The following table collects calculated Poisson's ratio, Fermi velocity and longitudinal speed of sound for 8 crystals of two elements. We obtain them with LDA in VASP.

| crystal | Poisson's ratio | mean Fermi velocity (×10⁵ m/s) | longitudinal speed of sound (km/s) |
|---|---|---|---|
| Cd2Si (antifluorite) | 0.385 | 9.64 | 3.7 |
| InAg3 (Cu3Au type) | 0.386 | 12.48 | 3.9 |
| Ag3Au (Cu3Au type) | 0.383 | 10.82 | 3.9 |
| Zn2Si (antifluorite) | 0.380 | 10.21 | 4.7 |
| RhW (WC type) | 0.337 | 5.09 | 5.5 |
| TaC (zinc blende) | 0.349 | 6.86 | 5.5 |
| NiIr3 (P4/mmm) | 0.267 | 4.17 | 5.6 |
| FeCo3 (Cu3Au type) | 0.172 | 2.37 | 6.3 |

Crystals with a higher Poisson's ratio mostly have a higher Fermi velocity as well. Cd2Si runs against this tendency: its Poisson's ratio is higher than that of Ag3Au (0.385 against 0.383), yet its Fermi velocity is lower (9.64 ×10⁵ m/s against 10.82 ×10⁵ m/s). Of all entries, InAg3 has the highest Fermi velocity, at 12.48 ×10⁵ m/s, and FeCo3 the lowest Fermi velocity, at 2.37 ×10⁵ m/s.